**Table of elastic constant C11, bulk modulus, mean nearest-neighbour distance and minimum optical phonon frequency for crystals of three elements**

This table collects calculated elastic constant C11, bulk modulus, mean nearest-neighbour distance and minimum optical phonon frequency for 14 crystals of three elements, obtained with PET-MAD-S 1.6 in UPET.

```
crystal            C11 (GPa)  bulk modulus (GPa)  mean nearest-neighbour distance (Å)  min. optical phonon at Γ (cm⁻¹)
AlInP2 (P-4m2)        129.61                  72                                 2.43                              104
InBP2 (R3m)           132.60                  88                                 2.13                              102
Al2GaAs3 (I-4m2)      127.57                  67                                 2.46                               86
MgPbS2 (R-3m)         105.62                  64                                 2.74                               81
In2CS (P3m1)          142.40                  71                                 2.28                               72
InPt6Bi (P4/mmm)      233.89                 177                                 2.85                               60
SiGe4Pb3 (P-43m)       71.56                  50                                 2.57                               35
CsTlI2 (P-3m1)         14.98                  12                                 3.64                               31
TlSiP (R3m)           105.20                  64                                 2.44                               30
CsTlCl2 (P-3m1)        21.81                  17                                 3.31                               27
GeSn2Pb3 (P3m1)        62.22                  39                                 2.81                               22
ZnHg4S5 (I-4m2)        83.51                  58                                 2.50                               20
Cu3Br4F2 (I4/mmm)      55.36                  38                                 2.16                              -36
Al2PN (P4/mmm)        314.92                 162                                 2.29                             -315
```

The elastic constant C11 generally follows the bulk modulus: a higher bulk modulus mostly comes with a higher elastic constant C11. Against this tendency, AlInP2 combines a higher bulk modulus than In2CS (72 GPa against 71 GPa) with an elastic constant C11 that is lower (129.61 GPa against 142.40 GPa). Of all entries, InPt6Bi has the highest bulk modulus, 177 GPa, and CsTlI2 the lowest, 12 GPa. For the 3 crystals that contain thallium, the mean bulk modulus comes to 31 GPa. The remaining crystals average 81 GPa.

The phonon frequencies below follow the usual convention: imaginary values are written with a negative sign. Where one appears, the structure is not stable in this form.